## Table of crystals that contain sulfur with computed volume per atom, band gap, density and minimum optical phonon frequency

The table below lists volume per atom, band gap, density and minimum optical phonon frequency for 10 crystals that contain sulfur, all calculated with r2SCAN+D3(BJ) in GPAW.

```
crystal  structure  volume per atom (Å³)  band gap (eV)  density (g/cm³)  min. optical phonon at Γ (cm⁻¹)
TaS2           R3m                19.375            0.0            7.001                            230.5
Bi2S3         R-3m                26.047            1.0            6.556                             41.4
ZnHgS2      P6_3mc                22.256            0.9            6.157                             24.2
ZrHf3S8      P-3m1                22.402            1.3            5.455                             59.2
HfTiS4       P-3m1                20.710            0.5            4.739                             32.2
Ga2SeS         R3m                23.033            1.7            4.515                             67.2
Ga2SeS       P-3m1                23.133            1.7            4.495                             20.5
CuS2          R-3m                15.994            0.0            4.418                            112.0
ZrS3        P2_1/m                20.708            1.5            3.757                             82.8
ZnBeS2        P3m1                16.735            3.6            3.436                            113.9
```

The minimum optical phonon frequency runs from 20.5 cm⁻¹ for Ga2SeS (P-3m1) up to 230.5 cm⁻¹ for TaS2. There is a clear tendency in the table for a larger volume per atom to come with a lower minimum optical phonon frequency. The tendency does not hold for Ga2SeS (R3m) and HfTiS4. The volume per atom is 23.033 Å³ for Ga2SeS (R3m) and 20.710 Å³ for HfTiS4, while the minimum optical phonon frequency is 67.2 cm⁻¹ and 32.2 cm⁻¹ respectively, so the minimum optical phonon frequency of Ga2SeS (R3m) is higher. CuS2 and TaS2 form one more exception. Although TaS2 has the larger volume per atom (19.375 Å³, compared with 15.994 Å³ for CuS2), the minimum optical phonon frequency of TaS2 is higher, at 230.5 cm⁻¹ against 112.0 cm⁻¹.